**Table of mean nearest-neighbour distance and band gap for films that contain lithium**

We consider 6 films that contain lithium. For each of them, mean nearest-neighbour distance and band gap were calculated with PBE, using the unnamed code.

| crystal | crystal structure | film | mean nearest-neighbour distance (Å) | band gap (eV) |
|---|---|---|---|---|
| LiNbO3(11-20) | R3c | 7.8 Å | 1.877 | 3.09 |
| Li2TiCoO4(010) | C2/m | 7.4 Å | 1.925 | 0.00 |
| Li2PdO2(010) | Immm | 7.6 Å | 1.941 | 0.94 |
| Li4GaNi5(110) | P4/m | 4.4 Å | 2.409 | 0.00 |
| LiSiGe(11-20) | R3m | 9.7 Å | 2.507 | 0.00 |
| LiBr(001) | rock salt | 13.8 Å | 2.680 | 4.86 |

We look for a trend between the mean nearest-neighbour distance and the band gap. This table shows none.